Results for point defects in crystals that contain strontium: substitution energy and maximum atomic spin moment

The following table holds substitution energy and maximum atomic spin moment of 6 point defects in crystals that contain strontium, as computed with r2SCAN+D3(BJ)-ATM in the unnamed code.

```
crystal    crystal structure                      defect  substitution energy (eV)  max. spin moment of an atom (μB)
SrBi2O6                P-31m  Ti-doped, cell of 27 atoms                    -4.891                              0.16
Sr2ZnMoO6               I4/m  Ta-doped, cell of 40 atoms                    -1.414                              0.09
SrMoO4                I4_1/a  Ti-doped, cell of 24 atoms                     2.304                              0.69
Sr3V2O8                 R-3m   P-doped, cell of 52 atoms                     6.579                              0.41
SrTiO3                I4/mcm  Ru-doped, cell of 40 atoms                     7.076                              1.25
Sr3Al2O6              I4/mmm   P-doped, cell of 44 atoms                     7.958                              0.43
```

The table shows the substitution energy mostly following the maximum atomic spin moment: larger maximum atomic spin moment, higher substitution energy. Not every pair follows the pattern. For Ti-doped SrBi2O6 and Ta-doped Sr2ZnMoO6, the maximum atomic spin moments are 0.16 μB and 0.09 μB, so Ti-doped SrBi2O6 has the larger maximum atomic spin moment, yet the substitution energies are -4.891 eV and -1.414 eV, and the substitution energy of Ti-doped SrBi2O6 is the lower one. The substitution energy is highest for P-doped Sr3Al2O6 (7.958 eV) and lowest for Ti-doped SrBi2O6 (-4.891 eV).